The following table reports calculated values of the densities of states near the Fermi level for 8 crystals that contain germanium, obtained at the PBE level in CP2K 2026.2. All crystals were first relaxed at the PBEsol level, and these structures were then used throughout. The column of mean atomic masses derives from the formulas and not from the calculations.

| crystal | structure | mean atomic mass (u) | DOS within 0.2 eV of the Fermi level (states/eV per atom) |
|---|---|---|---|
| Co2Ge | P6_3/mmc | 63.50 | 1.03 |
| TiGe2 | Fddd | 64.38 | 0.35 |
| W2MoSi5Ge | Cm | 75.19 | 0.10 |
| NbReSi2Ge2 | Cm | 80.09 | 0.24 |
| In2GeTe2S2 | I-4m2 | 88.80 | 0.25 |
| Mo3Ge | Pm-3n | 90.12 | 0.51 |
| PdPtSiGe | Pmn2_1 | 100.55 | 0.25 |
| Hf2Ge | I4/mcm | 143.20 | 0.36 |

Across the table, the mean atomic mass and the density of states near the Fermi level appear largely unrelated. Those 3 crystals in the table that contain silicon show a mean density of states near the Fermi level of 0.20 states/eV per atom, the rest one of 0.50 states/eV per atom.